This table gives calculated minimum optical phonon frequency, mean nearest-neighbour distance and bulk modulus for 8 crystals that contain tellurium. The method is PBEsol, and the calculations were done in VASP.

```json
[
  {"crystal": "FeTeSe (Pmn2_1)", "min. optical phonon at Γ (cm⁻¹)": 122.97, "mean nearest-neighbour distance (Å)": 2.410, "bulk modulus (GPa)": 122.3},
  {"crystal": "CaTeO4 (I4_1/a)", "min. optical phonon at Γ (cm⁻¹)": 89.23, "mean nearest-neighbour distance (Å)": 1.940, "bulk modulus (GPa)": 84.8},
  {"crystal": "MgTeO4 (Cmcm)", "min. optical phonon at Γ (cm⁻¹)": 87.99, "mean nearest-neighbour distance (Å)": 1.866, "bulk modulus (GPa)": 56.0},
  {"crystal": "In3Te2S (P-3m1)", "min. optical phonon at Γ (cm⁻¹)": 60.69, "mean nearest-neighbour distance (Å)": 2.933, "bulk modulus (GPa)": 50.9},
  {"crystal": "MgCd3TeSe3 (P3m1)", "min. optical phonon at Γ (cm⁻¹)": 24.90, "mean nearest-neighbour distance (Å)": 2.637, "bulk modulus (GPa)": 47.5},
  {"crystal": "Zn2Cd4Te5Se (Pmm2)", "min. optical phonon at Γ (cm⁻¹)": 28.62, "mean nearest-neighbour distance (Å)": 2.687, "bulk modulus (GPa)": 46.0},
  {"crystal": "Hg5Te4S (Imm2)", "min. optical phonon at Γ (cm⁻¹)": 17.86, "mean nearest-neighbour distance (Å)": 2.707, "bulk modulus (GPa)": 43.9},
  {"crystal": "BiSbTe (P3m1)", "min. optical phonon at Γ (cm⁻¹)": 27.56, "mean nearest-neighbour distance (Å)": 3.034, "bulk modulus (GPa)": 42.1}
]
```

At one end of the mean nearest-neighbour distance column stands BiSbTe with 3.034 Å. At the other end stands MgTeO4 with 1.866 Å. As a rule here, the mean nearest-neighbour distance is smaller in crystals whose bulk modulus is higher.

Not every crystal fits. FeTeSe has the higher bulk modulus (122.3 GPa, against 56.0 GPa for MgTeO4) but the larger mean nearest-neighbour distance (2.410 Å, against 1.866 Å). The tendency also fails for In3Te2S and Zn2Cd4Te5Se. With 50.9 GPa against 46.0 GPa, In3Te2S has the higher bulk modulus, but its mean nearest-neighbour distance is larger: 2.933 Å compared with 2.687 Å for Zn2Cd4Te5Se.